**Computed volume per atom, effective electron mass and effective hole mass for crystals of space group R3m**

The table below lists the volume per atom, effective electron mass and effective hole mass of 7 crystals of space group R3m, which I calculated with PBE in VASP.

| crystal | volume per atom (Å³) | electron mass (mₑ) | hole mass (mₑ) |
|---|---|---|---|
| TaGaC2 | 13.72 | 0.444 | 1.5 |
| AlGa3P4 | 20.85 | 0.423 | 0.3 |
| Al3InAs3P | 24.23 | 0.092 | 0.3 |
| MgPbS2 | 28.83 | 0.782 | 1.5 |
| Al6GaSb7 | 30.22 | 0.066 | 0.1 |
| Mg3Cd4Te6Se | 34.53 | 0.125 | 0.3 |
| ZnSn3Te3Se | 39.53 | 0.619 | 0.3 |

- Crystals with a larger effective electron mass tend to have a larger effective hole mass as well, although the trend is not without exceptions.
- For ZnSn3Te3Se and TaGaC2, the trend is reversed: ZnSn3Te3Se has the larger effective electron mass of the two (0.619 mₑ and 0.444 mₑ), but the effective hole mass of ZnSn3Te3Se (0.3 mₑ) is smaller than that of TaGaC2 (1.5 mₑ).
- Separating the 3 crystals that contain aluminium from the rest gives mean effective electron masses of 0.194 mₑ and 0.492 mₑ, respectively.